### Computed values for crystals of three elements: minimum optical phonon frequency, density and mean nearest-neighbour distance

The table below lists the calculated minimum optical phonon frequency, density and mean nearest-neighbour distance of 8 crystals of three elements, obtained with PBE in the unnamed code.

| crystal | structure | min. optical phonon at Γ (cm⁻¹) | density (g/cm³) | mean nearest-neighbour distance (Å) |
|---|---|---|---|---|
| Li2VF6 | P-31m | -614 | 3.15 | 1.9121 |
| Cs2BaSi4 | Ima2 | -32 | 3.40 | 2.8821 |
| Y2Sc3N5 | I4/mmm | 44 | 4.92 | 2.2541 |
| ScGa5N6 | P3m1 | 60 | 5.40 | 1.9832 |
| Cd2SnO4 | Pbam | 71 | 7.32 | 2.1572 |
| TiMo2N3 | P6_3/mmc | 98 | 7.85 | 2.1569 |
| Hg2AsBr | R-3m | 16 | 8.66 | 2.9065 |
| RuBiO3 | R3c | 73 | 9.63 | 2.1283 |

The highest density in the table belongs to RuBiO3 (9.63 g/cm³), and the lowest to Li2VF6 (3.15 g/cm³). There is a general trend for the minimum optical phonon frequency to be higher where the density is higher. Hg2AsBr does not fit this tendency: its density is higher than that of ScGa5N6 (8.66 g/cm³ against 5.40 g/cm³), yet its minimum optical phonon frequency is lower (16 cm⁻¹ against 60 cm⁻¹).

In the phonon table, negative frequencies stand for imaginary ones, so any structure that shows them is not stable in the form listed.